Crystals with the antifluorite structure and their longitudinal speed of sound, shear modulus and lattice parameter a

For 11 crystals with the antifluorite structure, the longitudinal speed of sound, shear modulus and lattice parameter a were calculated with PET-OMat-S, using UPET. The results are given in the following table.

| crystal | longitudinal speed of sound (km/s) | shear modulus (GPa) | a (Å) |
|---|---|---|---|
| Ca2Sn | 4.36 | 21 | 7.569 |
| Ca2Ge | 4.80 | 22 | 7.210 |
| In2Au | 2.88 | 23 | 6.647 |
| In2Pt | 3.34 | 23 | 6.467 |
| Cd2Pt | 3.07 | 11 | 6.465 |
| Al2Pt | 4.51 | 20 | 5.958 |
| Al2Ru | 5.84 | 35 | 5.861 |
| Pd2Si | 4.89 | 35 | 5.726 |
| Li2S | 7.14 | 33 | 5.697 |
| Al2Ni | 6.17 | 37 | 5.676 |
| Cu2C | 6.12 | 76 | 4.973 |

In most cases, a larger lattice parameter a was accompanied by a lower longitudinal speed of sound. An exception to this tendency was Ca2Ge: its lattice parameter a was larger than that of Cd2Pt (7.210 Å against 6.465 Å), yet its longitudinal speed of sound was higher (4.80 km/s against 3.07 km/s). The 3 crystals that contain platinum had a mean longitudinal speed of sound of 3.64 km/s, against 5.28 km/s for the others.